Calculated formation energy, mean nearest-neighbour distance and density of crystals of space group C2/m that contain antimony

The table below lists the formation energy, mean nearest-neighbour distance and density of 6 crystals of space group C2/m that contain antimony, which we calculate with PBE in VASP. Keep in mind that the calculations do not tell us which of these crystals can be made. Some of them exist only on paper.

\begin{tabular}{lrrr}
\hline
crystal & formation energy (eV/atom) & mean nearest-neighbour distance (Å) & density (g/cm³) \\
\hline
Y4NbBi2SbO14 & -2.5889 & 2.124 & 6.5 \\
Y4NbBi2SbS14 & -1.0143 & 2.596 & 4.4 \\
Y4NbBi2SbSe14 & -0.8774 & 2.745 & 5.5 \\
GeBiSbTe4 & -0.0017 & 2.990 & 6.9 \\
InAgSb2 & 0.1309 & 3.032 & 7.5 \\
Ba3Cd2Sb4 & -0.7742 & 3.138 & 5.8 \\
\hline
\end{tabular}

Most crystals that have a higher formation energy also show a larger mean nearest-neighbour distance. The tendency does not hold for GeBiSbTe4 and Ba3Cd2Sb4. With -0.0017 eV/atom against -0.7742 eV/atom, GeBiSbTe4 has the higher formation energy, yet its mean nearest-neighbour distance (2.990 Å) is smaller than that of Ba3Cd2Sb4 (3.138 Å). For mean nearest-neighbour distance, the values run between 2.124 Å for Y4NbBi2SbO14 and 3.138 Å for Ba3Cd2Sb4.